Crystals that contain nitrogen and their calculated effective electron mass and mean nearest-neighbour distance

Calculated values of the effective electron mass and mean nearest-neighbour distance are reported for 11 crystals that contain nitrogen. Quantum ESPRESSO 7.5 was used throughout, with PBEsol as the method.

| crystal | electron mass (mₑ) | mean nearest-neighbour distance (Å) |
|---|---|---|
| Al2GaInN4 (P4/mmm) | 0.26 | 2.040 |
| YAl3N4 (Pm-3m) | 0.33 | 2.177 |
| AlC2N (P222_1) | 0.55 | 1.673 |
| ZnN2O6 (Pa-3) | 7.51 | 1.350 |
| Ge3N4 (P31c) | 0.26 | 1.836 |
| AlGa5N6 (Cm) | 0.19 | 1.929 |
| Y2GaAsN4 (Pm) | 2.48 | 2.003 |
| YScIn2N4 (P4mm) | 0.28 | 2.255 |
| Ga4InBN6 (P3m1) | 0.19 | 1.862 |
| Ga5InN6 (Cm) | 0.14 | 1.958 |
| KLiSnN2 (P-4m2) | 0.20 | 2.242 |

No consistent trend linking the mean nearest-neighbour distance to the effective electron mass can be identified from the values listed. The smallest effective electron mass is obtained for Ga5InN6, with 0.14 mₑ, and the largest for ZnN2O6, with 7.51 mₑ.